The values in the table are computed ones: the lattice parameter a and density of 8 crystals of space group Fm-3m that contain tungsten, from LAK runs in VASP 6.6.1. The mean atomic mass is not a calculated property here. It is taken straight from the composition given by the formula.

```
crystal   a (Å)  density (g/cm³)  mean atomic mass (u)
Ba2WMoO6  8.249            7.696                 65.04
K2WSnO6   8.002            6.179                 47.67
WMoO6     7.634            5.611                 46.97
TaW3      6.441           18.211                183.12
WMo3      6.399           11.955                117.92
W3Mo      6.376           16.593                161.87
AlW3      6.320           15.223                144.63
CuW3      6.263           16.627                153.77
```

A higher mean atomic mass is usually found in the crystals with a higher density, although not in every case. The tendency does not hold for CuW3 and W3Mo. The density of CuW3 is higher, 16.627 g/cm³ compared with 16.593 g/cm³, but its mean atomic mass, 153.77 u, is lower than that of W3Mo, 161.87 u. Keep in mind that density is simply the mean atomic mass over the volume per atom. If the mass is in u and the volume in Å³, a factor of 1.6605 converts the result to g/cm³.